Results for crystals of four elements: band gaps

Here we summarize B3LYP calculations in VASP of the band gaps for 7 crystals of four elements. All calculations start from structures relaxed with r2SCAN. Only the mean atomic mass is not a calculated result. It is obtained from the chemical formula.

| crystal | structure | band gap (eV) | mean atomic mass (u) |
|---|---|---|---|
| Ca2ScNbO6 | P4/mmm | 3.0 | 31 |
| ScGe3H3O6 | R3m | 3.5 | 28 |
| Al6SbAsP4 | C222 | 2.4 | 40 |
| Ga6SbAsP4 | C222 | 1.9 | 62 |
| In6SbAsP4 | C222 | 1.0 | 84 |
| AlGaIn2Sb4 | Amm2 | 0.9 | 102 |
| InGe3H3O6 | R3m | 3.8 | 33 |

As a rule, the mean atomic mass is lower where the band gap is larger, with some exceptions. Compare InGe3H3O6 and Ca2ScNbO6. The band gap is larger for InGe3H3O6 (3.8 eV against 3.0 eV), but the mean atomic mass of InGe3H3O6 is higher (33 u against 31 u), contrary to the trend. The band gap is largest for InGe3H3O6, with 3.8 eV, and smallest for AlGaIn2Sb4, with 0.9 eV.